This screening covered 16 elemental crystals. Their elastic constant C11, Young's modulus and density were computed with PET-OMat-S in UPET and are collected in the table.

```
crystal       C11 (GPa)  Young's modulus (GPa)  density (g/cm³)
Na (I4/mmm)           9                    7.1              1.0
La (fcc)             30                   28.2              6.3
Er (fcc)             52                   48.0              9.1
Sn (fcc)             52                   21.4              7.0
Ge (fcc)             98                   75.0              6.2
Ag (fcc)            102                   60.5             10.0
Zr (fcc)            106                   73.5              6.5
Hf (fcc)            116                  102.4             13.2
Pa (I4/mmm)         118                   93.9             15.5
Ag (hcp)            119                   67.6             10.0
Al (hcp)            122                   38.7              2.7
Si (diamond)        147                  145.4              2.3
Ti (P6/mmm)         203                  157.6              4.6
Pd (Fd-3m)          211                  154.0             10.9
Co (fcc)            241                  244.9              9.0
Ir (fcc)            558                  529.8             22.0
```

Of all the crystals in the table, Ir has the highest Young's modulus (529.8 GPa) and Na has the lowest Young's modulus (7.1 GPa). There is a general trend for the Young's modulus and the elastic constant C11 to rise together, although it does not hold for every crystal. Ge goes against the trend when set beside Al. Its Young's modulus is higher, 75.0 GPa against 38.7 GPa, while its elastic constant C11 is lower, 98 GPa against 122 GPa.